Using CP2K 2026.2 with LDA, we computed the mean nearest-neighbour distance and effective electron mass of 18 crystals of space group Cm. The table gives the values.

| crystal | mean nearest-neighbour distance (Å) | electron mass (mₑ) |
|---|---|---|
| AlBN2 | 1.56 | 0.73 |
| Sb6C5O5 | 1.98 | 0.46 |
| Al3GaS6 | 2.27 | 0.44 |
| YScGa2N4 | 2.09 | 0.39 |
| Sn4Se3S5 | 2.59 | 0.34 |
| Al2GaInO6 | 1.84 | 0.29 |
| Sn3Se4S2 | 2.63 | 0.26 |
| ZnSnO2 | 2.06 | 0.22 |
| Ga2Se3S2 | 2.38 | 0.19 |
| Mg2ZnCd2O5 | 2.00 | 0.17 |
| Mg2ZnCdSeS3 | 2.39 | 0.17 |
| Mg3Cd3Te5Se | 2.72 | 0.11 |
| MgZn2CdSe3S | 2.41 | 0.11 |
| AlGa2In3P6 | 2.40 | 0.10 |
| GaAlAs2 | 2.43 | 0.08 |
| Al2GaInSb4 | 2.65 | 0.05 |
| AlIn3As2P2 | 2.47 | 0.05 |
| AlGaInSb3 | 2.65 | 0.03 |

- In most cases, the crystals with the larger mean nearest-neighbour distance showed the smaller effective electron mass.
- An exception to this was found in Sn4Se3S5 compared with Mg2ZnCd2O5: 2.59 Å against 2.00 Å for the mean nearest-neighbour distance, which is larger for Sn4Se3S5, but 0.34 mₑ against 0.17 mₑ for the effective electron mass, which is larger for Sn4Se3S5.
- Another case that did not fit was Sn3Se4S2 compared with AlGa2In3P6. With 2.63 Å, Sn3Se4S2 had the larger mean nearest-neighbour distance of the two (AlGa2In3P6: 2.40 Å). Its effective electron mass, however, was larger, with 0.26 mₑ for Sn3Se4S2 and 0.10 mₑ for AlGa2In3P6.
- The effective electron mass ranged from 0.03 mₑ for AlGaInSb3 to 0.73 mₑ for AlBN2.